## Point defects in crystals that contain boron: maximum atomic spin moment and gap between filled and empty levels

Here is what I got for 7 point defects in crystals that contain boron. The table lists their maximum atomic spin moment and gap between filled and empty levels, all calculated with HSEsol in VASP. I took the crystal structures from an earlier relaxation with r2SCAN and did not relax them again.

| crystal | crystal structure | defect | max. spin moment of an atom (μB) | gap between filled and empty levels (eV) |
|---|---|---|---|---|
| Sr3BPO3 | P6_3/mmc | 12.5% S | 0.011 | 0.000 |
| B4C | R-3m | B vacancy (next to 6 B), cell of 59 atoms | 0.117 | 0.332 |
| RbMgBO3 | P6_3/mmc | Mg vacancy, cell of 35 atoms | 0.132 | 0.117 |
| AlBN2 | P3m1 | 25% Si | 0.139 | 0.582 |
| AlBAs2 | I2_12_12_1 | As vacancy (site 3 of 3), cell of 31 atoms | 0.156 | 0.000 |
| TlBS3 | P2_1/c | 25% Si | 0.240 | 1.126 |
| BN | – | 11.1% Si, sheet | 0.255 | 2.720 |

- I see a tendency for a larger gap between filled and empty levels to come with a larger maximum atomic spin moment, with a few entries that don't follow it.
- It doesn't hold for every pair. For the B vacancy in B4C I get a gap between filled and empty levels of 0.332 eV and a maximum atomic spin moment of 0.117 μB, for the As vacancy in AlBAs2 a gap between filled and empty levels of 0.000 eV and a maximum atomic spin moment of 0.156 μB, so the B vacancy in B4C has the larger gap between filled and empty levels but its maximum atomic spin moment is smaller.
- Of all the entries, BN with 11.1% Si comes out with the largest maximum atomic spin moment (0.255 μB), while the smallest maximum atomic spin moment belongs to Sr3BPO3 with 12.5% S (0.011 μB).